Maximum shift of a host atom and defect formation energy of point defects in crystals that contain tungsten

In this exercise we look at 12 point defects in crystals that contain tungsten. Their maximum shift of a host atom and defect formation energy were calculated with PET-OMat-S, using UPET, and are listed in the table.

| crystal | crystal structure | defect | max. shift of a host atom (Å) | defect formation energy (eV) |
|---|---|---|---|---|
| W3MoB8 | P3m1 | B vacancy (site 8 of 8), cell of 47 atoms | 0.053 | -0.4 |
| ZrNbW2N4 | Pmm2 | N vacancy (next to 2 Nb, 3 W and 1 Zr), cell of 31 atoms | 0.050 | 1.2 |
| NbWSeS3 | – | Nb vacancy, sheet, cell of 35 atoms | 0.111 | 6.5 |
| WSe2 | – | W-on-Se antisite, sheet, cell of 36 atoms | 0.089 | 7.2 |
| TaWMo2C4 | P3m1 | C vacancy (next to 6 Mo), cell of 31 atoms | 0.035 | 2.3 |
| TaWMoP3 | Amm2 | W-on-Ta antisite, cell of 30 atoms | 0.026 | 1.0 |
| HfTi5W2C8 | C2/m | W vacancy, cell of 31 atoms | 0.053 | 3.9 |
| TaW2N3 | P-62c | W vacancy (site 1 of 2), cell of 35 atoms | 0.129 | -1.6 |
| W4Si5Ge3 | Amm2 | Si-on-W antisite (next to 2 Ge and 8 Si), cell of 24 atoms | 0.169 | 4.2 |
| WMoSi3Ge | P4mm | Mo-on-W antisite, cell of 24 atoms | 0.005 | -0.5 |
| ZrWC | P3m1 | H interstitial, cell of 28 atoms | 0.054 | -0.7 |
| AlWBi | I4mm | Al vacancy, cell of 26 atoms | 0.296 | 1.0 |

Of all the crystals listed, the Al vacancy in AlWBi has the largest maximum shift of a host atom (0.296 Å) and the Mo-on-W antisite in WMoSi3Ge the smallest (0.005 Å). Sorting by maximum shift of a host atom does not bring the defect formation energy into any recognisable order for this set.

All defects here are neutral. Their energies refer to atoms exchanged with the pure elements.